A comparison of density and volume per atom in crystals of four elements

Calculations with rVV10 in VASP 6.6.1 provided the density and volume per atom of 19 crystals of four elements, which are presented in the following table. The column for mean atomic mass is derived from the chemical formulae rather than from the calculations. Calculations of this kind do not establish whether all of these crystals can be made, and some of them exist only on paper.

| crystal | mean atomic mass (u) | density (g/cm³) | volume per atom (Å³) |
|---|---|---|---|
| WMoTe2Se2 (P3m1) | 115 | 8.0 | 24.043 |
| HfPtSe2S2 (P2/m) | 99 | 7.2 | 22.937 |
| WMo3Te4S4 (P3m1) | 93 | 6.9 | 22.317 |
| WMoTeS3 (P3m1) | 84 | 6.8 | 20.357 |
| GeBi2Te2Se2 (R3m) | 129 | 6.8 | 31.395 |
| WSnTeS3 (P2_1/m) | 88 | 6.0 | 24.348 |
| ReMo3TeS7 (P3m1) | 69 | 5.9 | 19.233 |
| YGaIn2O6 (P-6m2) | 48 | 5.9 | 13.732 |
| Ge2Sn4Te3Se3 (P2/m) | 103 | 5.8 | 29.671 |
| AlGaIn2Te4 (I-42m) | 105 | 5.5 | 31.827 |
| Sc2GaInO6 (R3) | 37 | 5.2 | 11.936 |
| Al2In2BN5 (R3m) | 36 | 5.1 | 11.971 |
| AlGaIn2Se4 (I-42m) | 80 | 5.0 | 26.795 |
| TiNbSe2S2 (P-3m1) | 60 | 4.8 | 20.963 |
| Ge3SnSe2S2 (Pm) | 70 | 4.7 | 24.508 |
| Ca2In2SbAs (P4mm) | 84 | 4.6 | 30.307 |
| K2ZnCdAs2 (P-6m2) | 68 | 3.9 | 29.168 |
| H4SeCN2 (P2_1/c) | 15 | 2.0 | 12.582 |
| H4C9N2O (C2/m) | 10 | 1.7 | 9.459 |

WMoTe2Se2 shows the highest density in the set, 8.0 g/cm³, while the lowest density, 1.7 g/cm³, is found for H4C9N2O. Crystals with a higher mean atomic mass tend to have a higher density as well, although the trend is not without exceptions. Ca2In2SbAs and YGaIn2O6 go against this tendency. Ca2In2SbAs has the higher mean atomic mass of the two (84 u against 48 u). Yet its density is lower: 4.6 g/cm³ against 5.9 g/cm³. Although the atoms of Ca2In2SbAs are heavier, it is the less dense of the two. This follows from the volume per atom, which is 30.307 Å³ for Ca2In2SbAs against 13.732 Å³ for YGaIn2O6. The mean density is 2.9 g/cm³ for the 3 entries that contain nitrogen and 5.8 g/cm³ for all other entries.